# Computed minimum direct gaps of crystals of space group Fm-3m

I calculated the minimum direct gaps of 8 crystals of space group Fm-3m with DSH in VASP 6.6.1. The results are in the table. The structures used here were relaxed beforehand with r2SCAN. The mean atomic masses are taken from the formulas and were not calculated.

\begin{tabular}{lrr}
\hline
crystal & minimum direct gap (eV) & mean atomic mass (u) \\
\hline
Ba2ZrTiO6 & 4.81 & 50.97 \\
Rb2SeCl6 & 4.56 & 51.40 \\
Ba2TiSnO6 & 5.51 & 53.72 \\
Rb2SnCl6 & 5.78 & 55.82 \\
Ba2YSbO6 & 7.07 & 58.13 \\
Ba2HfTiO6 & 4.93 & 59.70 \\
Ba2LaSbO6 & 7.12 & 63.13 \\
Ba2LuSbO6 & 6.77 & 66.74 \\
\hline
\end{tabular}

In most cases, the crystal with the higher mean atomic mass also has the larger minimum direct gap. Not every pair follows the tendency. Ba2HfTiO6 has a higher mean atomic mass than Rb2SnCl6 (59.70 u against 55.82 u), yet its minimum direct gap of 4.93 eV is smaller than the 5.78 eV of Rb2SnCl6. The minimum direct gap ranges from 4.56 eV for Rb2SeCl6 to 7.12 eV for Ba2LaSbO6. The mean minimum direct gap is 6.99 eV for the 3 crystals that contain antimony and 5.12 eV for the remainder.